Volume per atom, density of states near the Fermi level and band gap for crystals of space group Cmmm that contain oxygen

The data set covers 11 crystals of space group Cmmm that contain oxygen. For each crystal it gives volume per atom, density of states near the Fermi level and band gap, calculated with r2SCAN using VASP.

\begin{tabular}{lrrr}
\hline
crystal & volume per atom (Å³) & DOS within 0.2 eV of the Fermi level (states/eV per atom) & band gap (eV) \\
\hline
NbOsO4 & 11.4 & 0.495 & 0.00 \\
InWO4 & 12.1 & 0.183 & 0.00 \\
Pd2PbO3 & 14.8 & 0.534 & 0.00 \\
SrCu2O3 & 13.3 & 0.302 & 0.00 \\
MgHg3O4 & 13.5 & 0.107 & 0.00 \\
NaSrSn2O6 & 13.1 & 0.579 & 0.00 \\
NaSrTa2O6 & 12.7 & 0.176 & 0.00 \\
ScWO4 & 11.7 & 0.268 & 0.00 \\
SrLiNb2O6 & 12.4 & 0.183 & 0.00 \\
VIrO4 & 10.3 & 0.519 & 0.00 \\
BaNi3O4 & 14.6 & 0.445 & 0.00 \\
\hline
\end{tabular}

The density of states near the Fermi level does not follow the volume per atom in any clear way here.